Calculations with PBEsol in Quantum ESPRESSO yield the mean nearest-neighbour distance, formation energy, density and minimum direct gap of the 14 crystals of three elements in the table.

\begin{tabular}{lrrrr}
\hline
crystal & mean nearest-neighbour distance (Å) & formation energy (eV/atom) & density (g/cm³) & minimum direct gap (eV) \\
\hline
Li6MgCl8 (Fm-3m) & 2.5122 & -1.899 & 2.21 & 6.03 \\
KClO3 (R3m) & 1.7709 & -0.838 & 2.50 & 4.98 \\
CsSrH3 (cubic perovskite) & 2.5975 & -0.405 & 3.36 & 2.53 \\
Al2SbP (P-4m2) & 2.4696 & -0.284 & 3.51 & 0.55 \\
Sc2GaN3 (P3m1) & 2.0215 & -1.362 & 4.25 & 2.41 \\
Mg3HgSe4 (P-43m) & 2.5802 & -0.948 & 4.57 & 1.31 \\
MgZn2Se3 (Imm2) & 2.4576 & -0.835 & 4.61 & 1.62 \\
MgZn3O4 (Cm) & 1.9673 & -1.776 & 5.00 & 1.26 \\
MgCd4Se5 (I-4m2) & 2.6168 & -0.686 & 5.19 & 0.78 \\
GaB2As3 (Imm2) & 2.1330 & -0.004 & 5.38 & 0.68 \\
InTl2I3 (Cmmm) & 3.5621 & -0.664 & 7.16 & 1.23 \\
Pb5Se4S (I4/mmm) & 3.0028 & -0.540 & 8.26 & 0.15 \\
Tl3BiSe3 (R3m) & 2.8697 & -0.302 & 8.54 & 0.62 \\
HfSnO4 (P2\_1/m) & 2.0403 & -2.613 & 8.64 & 2.72 \\
\hline
\end{tabular}

The minimum direct gap and the formation energy tend to move in opposite directions across the table. The tendency does not hold for CsSrH3 and MgZn3O4: the minimum direct gap of CsSrH3 is larger (2.53 eV against 1.26 eV), but its formation energy, -0.405 eV/atom, is higher than that of MgZn3O4, -1.776 eV/atom. The 3 crystals that contain oxygen have a mean formation energy of -1.742 eV/atom, the others one of -0.721 eV/atom.